We report here the distance to the site's neighbours and change in volume per atom of 19 point defects in crystals that contain ruthenium. Each value comes from a PET-MAD-S 1.6 calculation run in UPET.

```
crystal      crystal structure                                              defect  mean distance to neighbours (Å)  change in volume (%)
NiRuSi4                 P4/mmm                          Au-doped, cell of 24 atoms                           2.5561                  2.24
TiRuSi                    Pnma                                              25% Al                           2.6352                  1.75
Ti4AlRu5                P4/mmm                                            12.5% Hf                           2.8638                  1.74
RuBiO3                     R3c                                            12.5% Pd                           2.1578                  1.33
Al3Ru2                  I4/mmm                          In-doped, cell of 45 atoms                           2.8270                  1.19
IrRu5                    P-6m2                                               5% Ag                           2.7107                  0.80
PdRuSi4                   R-3m                          Ge-doped, cell of 24 atoms                           2.7001                  0.79
NbRu3               Cu3Au type                          Hf-doped, cell of 32 atoms                           2.7814                  0.49
Al5Cu3Ru2                 C2/m                                              10% Ge                           2.7407                  0.35
BaRuO3                P6_3/mmc                           F-doped, cell of 30 atoms                           2.1748                  0.34
Ti2Al3Ru3                P-4m2                          Pt-doped, cell of 32 atoms                           2.8035                  0.32
TiIr2RuO8                 Pmmm                           N-doped, cell of 24 atoms                           1.9241                  0.06
AlRu                    P4/mmm     12.5% Ga, +3% biaxial strain in the (001) plane                           2.7821                  0.04
Al7AgPt5Ru2                 Cm                          Ge-doped, cell of 45 atoms                           2.8473                 -0.04
Ru2SiGe                 P4/mmm                          Ga-doped, cell of 32 atoms                           2.6107                 -0.11
Ru                         hcp  6.25% Cu, +1.6% biaxial strain in the (0001) plane                           2.6921                 -0.38
Al2Ru                     Fddd                                            6.25% Si                           2.6142                 -0.54
LaRu3B2                 P6/mmm                                             16.7% Y                           3.1505                 -0.64
HfRuP                    P-62m                           B-doped, cell of 27 atoms                           2.5391                 -1.25
```

The distance to the site's neighbours ranges from 1.9241 Å for N-doped TiIr2RuO8 to 3.1505 Å for LaRu3B2 with 16.7% Y. Comparing the change in volume per atom with the distance to the site's neighbours across the table reveals no consistent pattern.